# Calculated effective electron mass and band gap for crystals that contain bismuth

The following data cover 8 crystals that contain bismuth. For each, the table gives the effective electron mass and band gap, calculated with revTPSS in VASP. The crystal structures were relaxed beforehand with r2SCAN, a different method from the one used for the values here.

```
crystal      structure  electron mass (mₑ)  band gap (eV)
La3In4BiO12         Pm                 1.1            3.0
LaIn2BiO6       Pmn2_1                 1.0            2.9
LaIn4Bi3O12         Pm                 1.0            2.9
Sc2AlBiO6           R3                 0.9            2.6
LiTiSnBiO6          R3                 2.9            2.3
Li2TaBiO6           R3                 0.7            1.8
Cd2BiSbO6           R3                 0.8            1.8
AlFe2BiO6           R3                 1.6            0.7
```

The largest band gap in the table belongs to La3In4BiO12 (3.0 eV). The smallest band gap belongs to AlFe2BiO6 (0.7 eV). Sorting the table by the effective electron mass leaves the band gap without any clear pattern. For the 3 crystals that contain indium, the mean band gap comes to 2.9 eV. The remaining crystals give a mean of 1.8 eV.